### Films with (110) faces: ionisation energy, band gap and electron affinity

Here are ionisation energy, band gap and electron affinity of 14 films with (110) faces. Every number comes from a PBE0@PBE calculation in GPAW 26.7.0. The structures had been relaxed with r2SCAN beforehand.

<table>
<tr><th>crystal</th><th>crystal structure</th><th>film</th><th>ionisation energy (eV)</th><th>band gap (eV)</th><th>electron affinity (eV)</th></tr>
<tr><td>Cs3AlF6(110)</td><td>Fm-3m</td><td>6.5 Å</td><td>8.4</td><td>7.497</td><td>0.86</td></tr>
<tr><td>SiGeO4(110)</td><td>C222_1</td><td>5.0 Å</td><td>10.2</td><td>7.087</td><td>3.07</td></tr>
<tr><td>Na3BrCl2(110)</td><td>I4/mmm</td><td>8.6 Å</td><td>7.8</td><td>6.663</td><td>1.19</td></tr>
<tr><td>Li3ICl2(110)</td><td>I4/mmm</td><td>8.2 Å</td><td>7.6</td><td>6.585</td><td>1.01</td></tr>
<tr><td>HfSnO4(110)</td><td>I4_1md</td><td>9.7 Å</td><td>9.5</td><td>4.861</td><td>4.60</td></tr>
<tr><td>AlN(110)</td><td>zinc blende</td><td>9.3 Å</td><td>7.0</td><td>4.648</td><td>2.33</td></tr>
<tr><td>SnC(110)</td><td>zinc blende</td><td>3.6 Å, H-capped</td><td>5.9</td><td>4.568</td><td>1.30</td></tr>
<tr><td>Si3Sn(110)</td><td>C2/m</td><td>3.9 Å, H-capped</td><td>6.5</td><td>4.374</td><td>2.16</td></tr>
<tr><td>ZnO(110)</td><td>zinc blende</td><td>9.7 Å</td><td>7.8</td><td>3.521</td><td>4.30</td></tr>
<tr><td>CaSe(110)</td><td>rock salt</td><td>10.4 Å</td><td>5.3</td><td>3.519</td><td>1.75</td></tr>
<tr><td>GaN(110)</td><td>zinc blende</td><td>8.0 Å</td><td>7.0</td><td>3.433</td><td>3.52</td></tr>
<tr><td>CdSe(110)</td><td>zinc blende</td><td>8.6 Å</td><td>6.7</td><td>2.841</td><td>3.82</td></tr>
<tr><td>SrSe(110)</td><td>rock salt</td><td>6.6 Å</td><td>4.8</td><td>2.685</td><td>2.07</td></tr>
<tr><td>MgTe(110)</td><td>rock salt</td><td>8.4 Å</td><td>5.7</td><td>2.270</td><td>3.42</td></tr>
</table>

In most cases, the crystal with the higher ionisation energy also has the larger band gap. Compare GaN(110) with SnC(110): ionisation energy 7.0 eV against 5.9 eV, so GaN(110) has the higher ionisation energy. Its band gap, 3.433 eV, is still smaller than the 4.568 eV of SnC(110). Another case of this kind concerns ZnO(110) and AlN(110). Of the two, ZnO(110) has the higher ionisation energy, 7.8 eV as opposed to 7.0 eV, whereas its band gap is smaller: 3.521 eV against 4.648 eV for AlN(110). 3 of the crystals contain selenium. Their mean band gap is 3.015 eV, compared with 5.046 eV for the rest.